# Comparing change in volume per atom, distance to the site's neighbours and maximum gap near the Fermi level across phosphorus-doped crystals that contain carbon

Here we look at 9 phosphorus-doped crystals that contain carbon. For each one the table gives change in volume per atom, distance to the site's neighbours and maximum gap near the Fermi level, calculated with GFN1-xTB using tblite.

```
crystal	crystal structure	defect	change in volume (%)	mean distance to neighbours (Å)	max. gap near the Fermi level (eV)
Si5SnC6	Cm	P-doped, cell of 24 atoms	4.8	2.29	1.81
Si7SnC8	Cm	P-doped, cell of 32 atoms	3.4	2.26	1.20
Si4SnC5	P3m1	P-doped, cell of 40 atoms	2.6	2.23	1.28
SiC	Cmc2_1	P-doped, +2% biaxial strain in the (11-20) plane, cell of 32 atoms	1.8	2.22	1.34
SiC7	P-43m	P-doped, cell of 32 atoms	4.8	1.98	2.05
TiSi4C5	R3m	P-doped, cell of 40 atoms	-0.8	1.88	0.88
GeC	wurtzite	P-doped, cell of 48 atoms	0.2	1.85	2.82
GeC7	P-43m	P-doped, cell of 64 atoms	-0.4	1.74	4.21
C	P6_3/mmc	P-doped, cell of 48 atoms	3.6	1.73	5.34
```

The maximum gap near the Fermi level and the distance to the site's neighbours tend to move in opposite directions. A crystal with a larger maximum gap near the Fermi level usually has a smaller distance to the site's neighbours. Not every pair fits. Compare P-doped Si5SnC6 (maximum gap near the Fermi level 1.81 eV, distance to the site's neighbours 2.29 Å) with P-doped TiSi4C5 (maximum gap near the Fermi level 0.88 eV, distance to the site's neighbours 1.88 Å). The maximum gap near the Fermi level is larger for P-doped Si5SnC6, and yet the distance to the site's neighbours is larger. Of the crystals in the table, 6 contain silicon. These have a mean maximum gap near the Fermi level of 1.43 eV. The other crystals have a mean of 4.12 eV. The maximum gap near the Fermi level is largest for P-doped C (5.34 eV) and smallest for P-doped TiSi4C5 (0.88 eV).